Here we have 8 crystals of space group Pnma. Their formation energy and volume per atom were computed with PET-MAD-S 1.6, using UPET 0.3.1.

```
crystal  formation energy (eV/atom)  volume per atom (Å³)
CaCl2                        -2.703                  23.1
TlPbCl3                      -1.342                  29.8
TlPbBr3                      -1.174                  33.9
ZrP2                         -1.085                  16.8
VS                           -1.065                  13.7
ZrRuSi                       -0.986                  16.1
TlPbI3                       -0.919                  41.7
CuAsS                        -0.260                  19.3
```

The volume per atom and the formation energy appear to vary independently across this table. Looking at the formation energy, CuAsS sits at the top with -0.260 eV/atom, while CaCl2 is at the bottom with -2.703 eV/atom.